The density, minimum direct gap and volume per atom reported here for 16 crystals that contain zinc are calculated values. I obtained them with PBEsol, as implemented in VASP, and list them in the table. I obtained the mean atomic mass from the chemical formula alone, not from the calculations.

```
crystal             density (g/cm³)  minimum direct gap (eV)  mean atomic mass (u)  volume per atom (Å³)
Mg2ZnO3 (Immm)                4.733                      3.5                  27.0                  9.47
HfZn2SiO6 (P2_1/c)            7.435                      3.4                  43.3                  9.68
ZnBe3Se4 (P3m1)               4.638                      2.7                  51.0                 18.27
Ca2ZnMoO6 (I4/m)              4.846                      2.2                  33.7                 11.56
SrZnSn2O6 (R3)                6.279                      1.8                  48.6                 12.86
Zn3SeS2 (R3)                  4.633                      1.7                  56.5                 20.26
Zn5CdSe3S3 (Cm)               4.927                      1.4                  64.4                 21.69
Mg2ZnCdS4 (P4mm)              4.155                      1.3                  44.3                 17.72
ZnPb2Se3 (P3m1)               6.330                      1.3                 119.4                 31.34
ZnCd3S4 (P3m1)                4.713                      1.2                  66.4                 23.38
ZnCd3SeS3 (Pm)                4.966                      1.1                  72.2                 24.15
Zn2BrCl3 (P-6m2)              3.595                      0.8                  52.8                 24.41
NaZnCuTe2 (P-4m2)             5.410                      0.4                  81.4                 24.99
ZnAg2SnS4 (I-4)               4.921                      0.4                  66.0                 22.27
Zn2HgSe2S (Imm2)              6.185                      0.4                  86.9                 23.33
ZnHgSeS (P3m1)                6.580                      0.2                  94.3                 23.79
```

On the whole, the minimum direct gap falls as the mean atomic mass rises: where the mean atomic mass is higher, the minimum direct gap is mostly smaller. I find a departure from this tendency in ZnPb2Se3 and ZnAg2SnS4. The mean atomic mass is 119.4 u for ZnPb2Se3 and 66.0 u for ZnAg2SnS4, so it is higher for ZnPb2Se3, yet the minimum direct gap of ZnPb2Se3, 1.3 eV, is larger than the 0.4 eV of ZnAg2SnS4.